## Data for crystals of space group Cm: volume per atom, density and formation energy

Calculations with PBEsol in VASP were performed for 14 crystals of space group Cm, and the resulting volume per atom, density and formation energy are collected in the table below.

| crystal | volume per atom (Å³) | density (g/cm³) | formation energy (eV/atom) |
|---|---|---|---|
| Sc4AlGaIn2N8 | 10.98 | 5.845 | -1.145 |
| Sc4AlInN6 | 10.98 | 5.114 | -1.522 |
| La2TaAsO8 | 12.69 | 7.217 | -2.815 |
| Mo2AsP3 | 14.92 | 6.674 | -0.505 |
| Co3Ni3Sn4S4 | 15.30 | 7.409 | -0.448 |
| Na2LiSc3N3Cl3 | 15.37 | 3.026 | -1.636 |
| TaNb3P4 | 15.52 | 7.804 | -1.085 |
| Ga2InAsN2 | 15.87 | 6.231 | -0.191 |
| Ga5InAs2P4 | 21.73 | 4.695 | -0.327 |
| Ga5SbAs2P4 | 21.95 | 4.691 | -0.184 |
| Ga5As4P | 22.13 | 5.098 | -0.329 |
| Al3InAsP3 | 22.19 | 3.401 | -0.443 |
| GeSnSe2 | 23.95 | 6.053 | -0.336 |
| Ga3In3Sb2AsP3 | 25.84 | 5.168 | -0.153 |

As a rule, the crystals with the higher formation energy are also those with the larger volume per atom. Ga2InAsN2 and Al3InAsP3 run against this tendency. Although Ga2InAsN2 has the higher formation energy (-0.191 eV/atom, compared with -0.443 eV/atom for Al3InAsP3), its volume per atom of 15.87 Å³ is smaller than the 22.19 Å³ of Al3InAsP3. A mean formation energy of -1.434 eV/atom is found for the 3 crystals that contain scandium, compared with -0.620 eV/atom for the rest.